We look at 15 crystals of space group Cmmm. The table gives their formation energy, degree of spin polarisation near the Fermi level and mean nearest-neighbour distance. The values were calculated in VASP 6.6.1 with PBEsol.

```
crystal      formation energy (eV/atom)  degree of spin polarisation (%)  mean nearest-neighbour distance (Å)
VGeO4                             -2.10                            85.47                               1.8979
Mn4AlGaB4                         -0.46                            27.23                               1.9931
Cr4CN3                            -0.36                            35.43                               2.0042
HfCr3N4                           -0.89                            45.98                               2.0705
NbFeSe2O2                         -1.17                            25.32                               2.1589
FeNi3                             -0.03                            69.20                               2.4564
CrCu5                              0.18                             4.85                               2.5271
TaMn                               0.05                            31.72                               2.5372
Ni3Ag                              0.23                            72.48                               2.5627
Fe2CoPt                           -0.04                            51.95                               2.5785
MnNi2Pt3Ru2                        0.02                             1.60                               2.6131
CrPt5                             -0.17                            39.69                               2.6968
FePd3                             -0.03                            61.43                               2.6984
MnPt5                             -0.22                            23.02                               2.7117
FePt3                             -0.13                            34.03                               2.7172
```

The degree of spin polarisation near the Fermi level ranges from 1.60 % for MnNi2Pt3Ru2 to 85.47 % for VGeO4. There is no clear connection between the mean nearest-neighbour distance and the degree of spin polarisation near the Fermi level in these data. Consider FeNi3 69.20 %, FePd3 61.43 %, FePt3 34.03 %. Only one element is replaced, by the next one down the group. The degree of spin polarisation near the Fermi level goes down every time.